# Calculated ionisation energy, band gap and electron affinity of sheets that contain tellurium

In this section I turn to 6 sheets that contain tellurium. Their ionisation energy, band gap and electron affinity, as listed below, come from calculations with SCAN that I carried out in VASP. The crystal structures used here had previously been relaxed with rev-vdW-DF2.

```
crystal            form  ionisation energy (eV)  band gap (eV)  electron affinity (eV)
SnSb2Te4       2 layers                   4.742            0.4                     4.4
WMoTe4         2 layers                   4.822            1.1                     3.8
SnBiSbTe4      2 layers                   4.846            0.5                     4.4
MoTe2          3 layers                   4.911            1.0                     4.0
Sb4Te3Se3      2 layers                   5.072            0.4                     4.7
GeBi2Te4   single layer                   5.292            1.1                     4.2
```

I have separated the 3 crystals that contain antimony from the rest. Their mean band gap is 0.4 eV, against 1.1 eV for the others. A larger electron affinity goes, in most cases, with a smaller band gap. A counterexample: GeBi2Te4 (electron affinity 4.2 eV, band gap 1.1 eV) and MoTe2 (electron affinity 4.0 eV, band gap 1.0 eV). The electron affinity of GeBi2Te4 is larger, yet its band gap is larger.